For 7 single layers, we calculated the ionisation energy, band gap and electron affinity with SCAN in VASP, and the results are listed in the table. The structures used here had already been relaxed with another method, r2SCAN.

```
crystal,ionisation energy (eV),band gap (eV),electron affinity (eV)
CdBr2,7.6,3.9,3.7
Al6Se5S,6.1,2.3,3.8
AlGa3Te4,5.2,1.3,3.9
GaTe,5.2,1.2,4.0
Hf3TiS8,6.6,1.1,5.5
Pt3Te2Se2S2,5.3,0.9,4.3
Pt3Te4S2,4.8,0.5,4.3
```

The largest band gap in the table belongs to CdBr2, at 3.9 eV, and the smallest to Pt3Te4S2, at 0.5 eV. In most cases, going to a crystal with a larger electron affinity brings a smaller band gap. The tendency does not hold everywhere. Take Hf3TiS8 and Pt3Te4S2: Hf3TiS8 has the larger electron affinity, 5.5 eV against 4.3 eV, but its band gap of 1.1 eV is larger than the 0.5 eV of Pt3Te4S2. The mean band gap is 1.0 eV for the 4 crystals that contain tellurium and 2.4 eV for all the others.